For 8 crystals that contain cobalt I ran TPSS calculations in VASP 6.6.1. The table gives the resulting net spin moment per atom and density of states near the Fermi level. The mean atomic mass follows from the formula alone.

```
crystal     structure  mean atomic mass (u)  net moment per atom (μB)  DOS within 0.2 eV of the Fermi level (states/eV per atom)
CoNiSi2          Pmm2                    43                     0.091                                                      0.308
TaCoNiIr         Pmmm                   123                     0.186                                                      0.483
Co3Rh3W2         Amm2                   107                     0.238                                                      0.552
Co3Ir3W2         Amm2                   140                     0.240                                                      0.561
FeCo2NiB2        Fmm2                    42                     0.770                                                      0.947
CoCu             Cmmm                    61                     0.813                                                      0.817
FeCo3      Cu3Au type                    58                     1.876                                                      0.866
Mn2CoNi        P4/mmm                    57                     2.234                                                      0.708
```

The density of states near the Fermi level and the net spin moment per atom tend to rise together in this table. One exception: FeCo2NiB2 has a higher density of states near the Fermi level than Mn2CoNi, 0.947 states/eV per atom against 0.708 states/eV per atom, but its net spin moment per atom is smaller, 0.770 μB against 2.234 μB. The net spin moment per atom is largest for Mn2CoNi, with 2.234 μB, and smallest for CoNiSi2, with 0.091 μB.